# Table of density of states near the Fermi level and work function for films with (001) faces

We list 10 films with (001) faces in the table below. Each row shows the density of states near the Fermi level and work function of one crystal. These values were computed with r2SCAN in VASP 6.6.1. The geometries come from an earlier relaxation with PBE, a separate method.

\begin{tabular}{lrrrr}
\hline
crystal & crystal structure & film & DOS within 0.2 eV of the Fermi level (states/eV per atom) & work function (eV) \\
\hline
GaPt(001) & P2\_13 & 9.9 Å & 0.295 & 4.7 \\
YB12(001) & Fm-3m & 7.5 Å & 0.301 & 5.3 \\
LaB12(001) & Fm-3m & 3.8 Å & 0.173 & 5.0 \\
In2Ni3Sb2(001) & C2/m & 5.1 Å & 0.483 & 4.4 \\
MoSi(001) & P2\_13 & 9.8 Å & 0.677 & 4.1 \\
NbC(001) & rock salt & 17.9 Å & 0.371 & 3.7 \\
HfTi4N5(001) & I4/m & 6.5 Å & 0.451 & 2.7 \\
PdBi2(001) & C2/m & 16.8 Å & 0.482 & 4.2 \\
HfN(001) & rock salt & 20.4 Å & 0.290 & 2.1 \\
ZrNi(001) & Cmcm & 12.2 Å & 0.761 & 3.9 \\
\hline
\end{tabular}

Knowing the work function of a crystal here says little about its density of states near the Fermi level.